For each of 19 films that contain lanthanum, the table records the mean nearest-neighbour distance and surface energy as calculated with r2SCAN in the unnamed plane-wave code.

| crystal | crystal structure | film | mean nearest-neighbour distance (Å) | surface energy (J/m²) |
|---|---|---|---|---|
| LaY(11-20) | R3m | 3.7 Å | 3.433 | 1.01 |
| La2BiTe(001) | I4_1/amd | 9.7 Å | 3.214 | 0.47 |
| LaScTe(100) | P4/nmm | 11.1 Å | 3.123 | 0.87 |
| La5As4P(010) | Immm | 12.2 Å | 3.021 | 0.64 |
| LaTiAl4(11-20) | P6/mmm | 4.5 Å | 2.793 | 1.24 |
| LaAlSi2(11-20) | P-3m1 | 4.2 Å | 2.588 | 1.02 |
| LaIrGe3(100) | I4mm | 11.2 Å | 2.581 | 1.05 |
| LaClO(100) | P4/nmm | 10.3 Å | 2.578 | 0.78 |
| LaCo2Ge2(100) | I4/mmm | 8.0 Å | 2.428 | 1.44 |
| LaNi2Ge2(100) | I4/mmm | 4.2 Å | 2.408 | 1.31 |
| La2O3(11-20) | P-3m1 | 9.8 Å | 2.336 | 1.15 |
| LaYO3(10-10) | R32 | 5.2 Å | 2.199 | 1.19 |
| KLaTiO4(100) | P4/nmm | 9.5 Å | 2.105 | 0.94 |
| LiLaTiO4(100) | P4/nmm | 7.5 Å | 1.995 | 0.98 |
| LaTaO4(010) | C2/c | 11.4 Å | 1.955 | 1.16 |
| LaAlO3(11-20) | R-3c | 5.4 Å | 1.941 | 1.36 |
| La2CoCuO6(11-20) | R-3 | 5.5 Å | 1.941 | 0.89 |
| LaNbO4(110) | C2/c | 4.9 Å | 1.919 | 0.95 |
| LaNiBN(001) | P4/nmm | 14.7 Å | 1.909 | 0.95 |

- At one end of the range stands LaCo2Ge2(100), with a surface energy of 1.44 J/m². At the other stands La2BiTe(001), with 0.47 J/m².
- The values give no sign of a systematic link between the surface energy and the mean nearest-neighbour distance.
- Splitting the table gives a mean surface energy of 1.27 J/m² for the 3 crystals that contain germanium and of 0.97 J/m² for all others.
- LaY(11-20) and LaAlSi2(11-20) have almost the same surface energy (1.01 J/m² and 1.02 J/m²), but their mean nearest-neighbour distances differ clearly: 3.433 Å against 2.588 Å.